**Point defects in crystals that contain caesium, defect formation energy, gap between filled and empty levels and outward shift of the neighbours**

For each of 8 point defects in crystals that contain caesium, the table gives defect formation energy, gap between filled and empty levels and outward shift of the neighbours. These are PBEsol results obtained with VASP.

| crystal | crystal structure | defect | defect formation energy (eV) | gap between filled and empty levels (eV) | mean outward shift of neighbours (Å) |
|---|---|---|---|---|---|
| Cs2ClF | R-3m | Cs vacancy, −1.2% biaxial strain in the (0001) plane, cell of 27 atoms | 4.97 | 0.00 | 0.3 |
| Cs2ScAgCl6 | Fm-3m | Ag-on-Cs antisite, cell of 30 atoms | 4.28 | 2.99 | 0.0 |
| Cs2BrCl | P4/mmm | Br vacancy, cell of 31 atoms | 4.18 | 0.32 | 0.0 |
| CsPH2O4 | P2_1/m | H vacancy (1-fold site), cell of 31 atoms | 3.15 | 0.34 | 0.1 |
| Cs2PdI6 | Fm-3m | Pd vacancy, cell of 35 atoms | 3.01 | 0.00 | 0.4 |
| Cs2Se | Pnma | Cs vacancy (3-fold site), cell of 23 atoms | 2.38 | 0.00 | 0.3 |
| Cs2RbI3 | I4/mmm | Rb-on-Cs antisite, cell of 30 atoms | 0.12 | 3.80 | −0.1 |
| CsRbH2 | P4/mmm | Rb-on-Cs antisite, cell of 32 atoms | 0.09 | 2.17 | −0.1 |

The table shows a tendency toward a smaller gap between filled and empty levels in crystals with a larger outward shift of the neighbours. Against the tendency: outward shift of the neighbours 0.0 Å for the Ag-on-Cs antisite in Cs2ScAgCl6 and −0.1 Å for the Rb-on-Cs antisite in CsRbH2, gap between filled and empty levels 2.99 eV and 2.17 eV. The gap between filled and empty levels of the Ag-on-Cs antisite in Cs2ScAgCl6 is thus larger despite its larger outward shift of the neighbours.

The energies given are for neutral defects, with the pure elements as the source and sink of exchanged atoms.